The following table contains calculated densities of states at the Fermi level for 6 crystals that contain silicon. The calculations used RPBE as implemented in GPAW 26.7.0. The structures used here had been relaxed previously with a separate method, PBEsol. The mean atomic mass given in the table derives from the formula alone.

| crystal | structure | DOS at the Fermi level (states/eV per atom) | mean atomic mass (u) |
|---|---|---|---|
| CoSi | rock salt | 0.666 | 43.5 |
| NiSi | Pmmn | 0.271 | 43.4 |
| PtSi | P4/nmm | 0.119 | 111.6 |
| CoSi | P6_3/mmc | 0.852 | 43.5 |
| CoSi | Pmmn | 0.664 | 43.5 |
| CoSi | Pnma | 0.624 | 43.5 |

Among the crystals listed, the mean atomic mass gives no clear indication of the density of states at the Fermi level. NiSi and CoSi (Pnma) differ little in mean atomic mass, 43.4 u compared with 43.5 u, but considerably in density of states at the Fermi level, 0.271 states/eV per atom compared with 0.624 states/eV per atom. CoSi (P6_3/mmc) has the highest density of states at the Fermi level in the table, 0.852 states/eV per atom. The lowest value, 0.119 states/eV per atom, belongs to PtSi.